# Survey of surface energy and electron affinity in films that contain silicon

This table collects the surface energy and electron affinity of 10 films that contain silicon. The values come from PBEsol calculations carried out in VASP.

```
crystal         crystal structure    film  surface energy (J/m²)  electron affinity (eV)
Cu2SiS3(110)               Cmc2_1   5.4 Å                    0.4                   4.634
SiC(010)                       Cm   4.3 Å                    1.1                   4.761
Si2CN4(100)                  Aea2  11.0 Å                    1.3                   2.903
Si2GeSnC2(010)                 Cm   6.9 Å                    1.3                   4.577
Sc2TiSiO7(010)                 Cm   4.3 Å                    1.4                   2.119
HfSiC2(11-20)                 R3m  11.5 Å                    1.5                   3.172
SiGeO4(001)                  P2_1  21.1 Å                    1.6                   5.256
Si5Ge2C3(100)                  C2  11.4 Å                    1.8                   4.282
Si2SnN4(010)               P2_1/m   4.6 Å                    2.3                   5.675
SiN2(001)                    Pa-3   4.4 Å                    2.4                   2.827
```

Knowing the surface energy of a crystal in this table says little about its electron affinity. The 3 crystals that contain nitrogen have a mean surface energy of 2.0 J/m², against 1.3 J/m² for the others. SiN2(001) shows the highest surface energy of the set, 2.4 J/m², and Cu2SiS3(110) the lowest, 0.4 J/m².